# Electron affinity, ionisation energy and band gap across films that contain phosphorus

This covers 10 films that contain phosphorus. The electron affinity, ionisation energy and band gap in the table were all obtained from PBE+D3 calculations in SIESTA. The structures themselves come from an earlier relaxation with PBE, not with the method used here.

| crystal | crystal structure | film | electron affinity (eV) | ionisation energy (eV) | band gap (eV) |
|---|---|---|---|---|---|
| AlGa4P5(100) | I-4 | 13.1 Å | 3.3 | 4.55 | 1.2 |
| InBSbP(11-20) | P3m1 | 7.9 Å | 3.7 | 4.61 | 0.9 |
| AlIn4As4P(11-20) | R3m | 8.6 Å | 3.9 | 5.02 | 1.2 |
| Ga5As3P2(11-20) | R3m | 6.0 Å | 4.6 | 5.06 | 0.4 |
| GaInAsP(11-20) | P3m1 | 6.2 Å | 4.2 | 5.27 | 1.1 |
| GaP(110) | zinc blende | 5.8 Å | 4.8 | 5.27 | 0.5 |
| AlIn4P5(100) | Imm2 | 6.2 Å | 4.5 | 5.28 | 0.8 |
| GaIn2P3(100) | I-4m2 | 4.1 Å | 3.7 | 5.31 | 1.6 |
| Al3As2P(11-20) | P3m1 | 8.0 Å | 4.1 | 5.33 | 1.2 |
| Al2AsP(11-20) | R3m | 7.9 Å | 4.1 | 5.43 | 1.3 |

GaP(110) has the largest electron affinity in the table (4.8 eV), and AlGa4P5(100) has the smallest electron affinity (3.3 eV). The band gap and the electron affinity tend to move in opposite directions here. Where the band gap is larger, the electron affinity is usually smaller. Al3As2P(11-20) and InBSbP(11-20) go against it. The band gap of Al3As2P(11-20) is larger than that of InBSbP(11-20) (1.2 eV and 0.9 eV), but the electron affinity of Al3As2P(11-20) is larger: 4.1 eV compared with 3.7 eV.